What follows are the calculated electron–phonon coupling constant, lattice parameter a and c-axis phonon-limited resistivity at 300 K of 9 crystals of space group P4/nmm that contain nitrogen. The method was r2SCAN, and the program was the unnamed code.

| crystal | electron–phonon coupling λ | a (Å) | c-axis phonon-limited resistivity at 300 K (μΩ cm) |
|---|---|---|---|
| ZrVN | 0.31 | 3.23 | 17 |
| Ti2CN | 0.40 | 3.02 | 30 |
| TiTa2N | 0.50 | 3.16 | 70 |
| TiV2N | 0.53 | 3.02 | 52 |
| ZrTaN | 0.55 | 3.34 | 29 |
| TaNbN | 0.59 | 3.13 | 89 |
| ZrInN2 | 0.72 | 3.23 | 133 |
| ScTiN2 | 0.83 | 3.09 | 185 |
| TiMo2N | 0.94 | 3.08 | 71 |

In this table, the c-axis phonon-limited resistivity at 300 K and the lattice parameter a show no clear relation. Among the crystals, 3 contain zirconium. Their mean lattice parameter a is 3.27 Å, compared with 3.08 Å for the others.